**Values of maximum atomic spin moment and gap between filled and empty levels for bismuth-doped crystals**

Each row holds one of 7 bismuth-doped crystals. The columns give maximum atomic spin moment and gap between filled and empty levels. The values come from calculations with PBE in GPAW. The crystal structures had been relaxed beforehand with PBEsol.

| crystal | crystal structure | defect | max. spin moment of an atom (μB) | gap between filled and empty levels (eV) |
|---|---|---|---|---|
| ZrO2 | P4_2/nmc | Bi-doped, cell of 24 atoms | 0.17 | 0.17 |
| Si2GeN4 | Cc | Bi-doped, cell of 28 atoms | 0.13 | 0.00 |
| Y2Si2O7 | C2/m | Bi-doped, cell of 33 atoms | 0.21 | 0.56 |
| Si3Ge3N8 | R3 | Bi-doped, cell of 28 atoms | 0.11 | 0.00 |
| Mg2TiSiO6 | R3 | Bi-doped, cell of 40 atoms | 0.17 | 0.16 |
| Zr3HfO8 | Pmm2 | Bi-doped, cell of 24 atoms | 0.17 | 0.04 |
| HfSiO4 | F-43m | Bi-doped, cell of 24 atoms | 0.14 | 0.43 |

The maximum atomic spin moment is largest for Bi-doped Y2Si2O7 (0.21 μB). It is smallest for Bi-doped Si3Ge3N8 (0.11 μB). The table shows a tendency. As the maximum atomic spin moment grows, the gap between filled and empty levels mostly grows as well. The tendency fails for Bi-doped Mg2TiSiO6 and Bi-doped HfSiO4. The maximum atomic spin moment is 0.17 μB for Bi-doped Mg2TiSiO6 and 0.14 μB for Bi-doped HfSiO4. The gap between filled and empty levels is 0.16 eV for Bi-doped Mg2TiSiO6 and 0.43 eV for Bi-doped HfSiO4, so that of Bi-doped Mg2TiSiO6 is smaller.